Using CP2K 2026.2 and PBE+D3, the elastic constant C44 and Young's modulus were calculated for 11 crystals of four elements. The results are tabulated below. The mean atomic mass requires no calculation beyond the chemical formula of each crystal.

| crystal | structure | C44 (GPa) | mean atomic mass (u) | Young's modulus (GPa) |
|---|---|---|---|---|
| Ag2PbAsI | P3m1 | 3.8 | 124.95 | 18.9 |
| Al2GePbI2 | P3m1 | 8.1 | 97.93 | 25.3 |
| Cd5Hg2TeS6 | R3m | 11.3 | 91.66 | 38.1 |
| Sr2Zn4InTl | R-3m | 14.2 | 94.50 | 37.9 |
| BiSbTe2Se | R3m | 14.4 | 132.98 | 42.3 |
| NaLaPI | P4/mmm | 15.6 | 79.94 | 68.8 |
| AlIn3SbAs3 | P3m1 | 20.8 | 89.75 | 62.7 |
| Ba2Ag2BiP | P-6m2 | 21.5 | 121.73 | 54.6 |
| AlTlAsP | P3m1 | 23.3 | 84.31 | 74.2 |
| AlInAsP | P3m1 | 27.3 | 61.92 | 85.9 |
| AlBSbAs | R3m | 45.9 | 58.62 | 133.7 |

A higher elastic constant C44 usually goes with a higher Young's modulus in this table. Ba2Ag2BiP and NaLaPI run counter to this tendency. Ba2Ag2BiP has the higher elastic constant C44 of the two, 21.5 GPa against 15.6 GPa, but a lower Young's modulus, 54.6 GPa against 68.8 GPa. Among the crystals listed, AlBSbAs has the highest elastic constant C44, at 45.9 GPa, while Ag2PbAsI has the lowest, at 3.8 GPa.